Debye temperature, minimum direct gap and minimum optical phonon frequency of crystals of space group Imm2

VASP 6.6.1 was used with PBEsol to calculate Debye temperature, minimum direct gap and minimum optical phonon frequency. The calculations cover 11 crystals of space group Imm2. The table below gives the results.

```
crystal      elastic Debye temperature (K)  minimum direct gap (eV)  min. optical phonon at Γ (cm⁻¹)
AlB2N3                              1345.5                     3.12                              349
SiC                                  976.9                     1.03                              302
B3AsP2                               888.4                     1.69                              217
Al2InP2N                             457.8                     0.84                              122
Zn2BeSeS2                            385.9                     2.55                               83
Mg3Se2S                              269.1                     2.64                               69
MgZn2Se3                             256.3                     1.61                               63
GaIn4P5                              315.0                     0.68                               56
AlGa3InAs5                           314.8                     0.37                               47
MgZn2Cd2Te5                          183.4                     1.06                               26
Zn3CdHgSe5                           216.3                     0.42                               26
```

Crystals with a higher minimum optical phonon frequency mostly have a higher Debye temperature as well. Mg3Se2S and GaIn4P5 are an example of an exception. Although the minimum optical phonon frequency of Mg3Se2S is higher, at 69 cm⁻¹ against 56 cm⁻¹, its Debye temperature is lower, at 269.1 K against 315.0 K. For AlB2N3, the Debye temperature is 1345.5 K. No other crystal in the table reaches this value. At the other end, MgZn2Cd2Te5 has the lowest Debye temperature, 183.4 K. The 4 crystals that contain zinc have a mean Debye temperature of 260.5 K. The other crystals have a mean Debye temperature of 652.5 K.

These calculations do not show whether all of the crystals can be made. Some of them exist only on paper.